**Computed band gaps for crystals that contain silicon**

We calculated the band gaps of 11 crystals that contain silicon. The method was LDA. The calculations ran in ABINIT. Structure relaxation was done separately, with PBEsol. Unlike the other values, the mean atomic mass is fixed by the formula.

| crystal | structure | band gap (eV) | mean atomic mass (u) |
|---|---|---|---|
| MnCo2Si | Heusler | 0.00 | 50.22 |
| NiSi2 | fluorite | 0.00 | 38.29 |
| Si5Ge3 | P-43m | 0.40 | 44.79 |
| SiO2 | rutile | 5.39 | 20.03 |
| BaSi2 | CdI2 type | 0.00 | 64.50 |
| NaInSi2O6 | C2/c | 3.60 | 29.00 |
| ScInSi2O7 | C2 | 3.54 | 29.81 |
| MgSiP2 | I-42d | 1.15 | 28.58 |
| NiSi | P4/mmm | 0.00 | 43.39 |
| Si2CO6 | C2 | 6.19 | 18.24 |
| Si2N2O | Cmc2_1 | 4.90 | 20.04 |

Split the table into two groups. The 5 crystals that contain oxygen have a mean band gap of 4.72 eV. The rest have a mean of 0.26 eV. Crystals with a higher mean atomic mass mostly have a smaller band gap. An exception is Si5Ge3. Its mean atomic mass of 44.79 u is higher than the 38.29 u of NiSi2. Its band gap of 0.40 eV is larger than the 0.00 eV of NiSi2.